Results for crystals of space group Cmc2_1: volume per atom, band gap and density

Below you will find volume per atom, band gap and density of 18 crystals of space group Cmc2_1. The numbers come from rev-vdW-DF2 calculations run in VASP.

```
crystal   volume per atom (Å³)  band gap (eV)  density (g/cm³)
GeSnTe4                  31.00            0.0             6.27
SiP                      20.46            1.1             2.40
Ge4Se3S                  22.88            0.8             5.08
CuGeO2                   11.70            0.0             5.97
GeSn3Se4                 26.40            0.6             5.86
SbAs                     26.67            0.0             6.12
ZrGeTe4                  29.57            0.2             6.31
ScHO2                    10.58            4.4             3.06
SnTe                     32.04            0.2             6.38
ZnSnO2                   13.77            0.8             6.51
HBr                      21.92            4.4             3.06
AlHO2                     8.05            5.3             3.09
H2O                       9.71            5.3             1.03
Sn4Te3S                  30.62            0.3             6.03
SnS                      24.51            0.6             5.11
CdSnO2                   15.31            0.3             7.13
SnSe                     27.09            0.4             6.06
AsN                      14.86            1.3             4.97
```

In most cases a larger band gap goes along with a smaller volume per atom. Compare GeSn3Se4 with CuGeO2: GeSn3Se4 has the larger band gap, 0.6 eV against 0.0 eV, and still its volume per atom is larger, 26.40 Å³ against 11.70 Å³. For volume per atom, the range runs from 8.05 Å³ for AlHO2 up to 32.04 Å³ for SnTe. Taking the 6 crystals that contain oxygen as one group, their mean volume per atom is 11.52 Å³, while the rest of the table averages 25.67 Å³. Moving down the group along SnS 24.51 Å³, SnSe 27.09 Å³, SnTe 32.04 Å³, each step gives a larger value for the volume per atom.